Films that contain oxygen: surface energy, ionisation energy, mean nearest-neighbour distance and minimum direct gap

The following table gives calculated values of surface energy, ionisation energy, mean nearest-neighbour distance and minimum direct gap for 7 films that contain oxygen. All values were obtained with revPBE in SIESTA.

```
crystal	crystal structure	film	surface energy (J/m²)	ionisation energy (eV)	mean nearest-neighbour distance (Å)	minimum direct gap (eV)
NaBiO2(001)	C2/c	9.6 Å	0.3	4.19	2.255	1.8
Nb2O5(100)	C2/m	19.4 Å	0.6	5.52	1.873	1.7
Ta2O5(010)	Pmmn	6.6 Å	0.6	5.20	1.943	2.8
YTaO4(100)	I-4m2	6.0 Å	0.8	5.24	1.989	2.0
In2O3(0001)	R-3c	9.8 Å	1.0	6.56	2.134	1.4
HfGeO4(10-10)	P6_3mc	5.2 Å	1.1	5.43	1.809	1.2
HfO2(100)	P4_2/nmc	9.0 Å	1.4	4.81	2.070	3.4
```

Within this set, the largest minimum direct gap belongs to HfO2(100) (3.4 eV), while the smallest minimum direct gap is found for HfGeO4(10-10) (1.2 eV). The ionisation energy and the minimum direct gap move in opposite directions in most cases, though not in every pair of crystals. One departure concerns Ta2O5(010) and NaBiO2(001). With an ionisation energy of 5.20 eV, Ta2O5(010) exceeds NaBiO2(001) (4.19 eV), while its minimum direct gap, at 2.8 eV, is larger than that of NaBiO2(001), at 1.8 eV.